# Substitution energy and density of states near the Fermi level of point defects in crystals that contain carbon

The table lists substitution energy and density of states near the Fermi level for 14 point defects in crystals that contain carbon. All values were calculated with PBE in CP2K 2026.2.

| crystal | crystal structure | defect | substitution energy (eV) | DOS within 0.4 eV of the Fermi level (states/eV per atom) |
|---|---|---|---|---|
| ZrTaC2 | R-3m | Nb-doped, cell of 28 atoms | 0.4 | 0.28 |
| TaNbC | P3m1 | Mo-doped, cell of 27 atoms | 0.8 | 0.39 |
| Ti3CN2 | P-3m1 | O-doped, cell of 24 atoms | −1.7 | 0.39 |
| Si2GeC | P6_3mc | B-doped, cell of 32 atoms | −1.5 | 0.14 |
| Si5Ge3C2 | R3m | Sb-doped, cell of 30 atoms | 1.5 | 0.18 |
| Hf3TiC2N2 | P4mm | Se-doped, cell of 32 atoms | 3.0 | 0.21 |
| Ti3Ta3Si2C4 | P3m1 | Hf-doped, cell of 48 atoms | −0.5 | 0.36 |
| YTaC2 | R-3m | B-doped, cell of 28 atoms | 1.1 | 0.21 |
| Zr2HfCN2 | I4mm | Ti-doped, cell of 30 atoms | 0.6 | 0.26 |
| Ti6CN5 | Cmmm | Mo-doped, cell of 24 atoms | 3.0 | 0.39 |
| YB2C2 | P4/mbm | O-doped, cell of 30 atoms | 1.2 | 0.13 |
| Si4GeC | Cm | N-doped, cell of 36 atoms | −0.5 | 0.10 |
| Zr2BC | R-3m | Nb-doped, cell of 28 atoms | 0.0 | 0.36 |
| TiTa2C3 | C2/m | N-doped, −0.75% biaxial strain in the (11-20) plane, cell of 24 atoms | −0.8 | 0.32 |

Of the crystals, 3 contain germanium. Their mean density of states near the Fermi level is 0.14 states/eV per atom, against 0.30 states/eV per atom for the others. Density of states near the Fermi level and substitution energy show no clear relation in this table. The energies are for neutral defects, with atoms exchanged with the pure elements.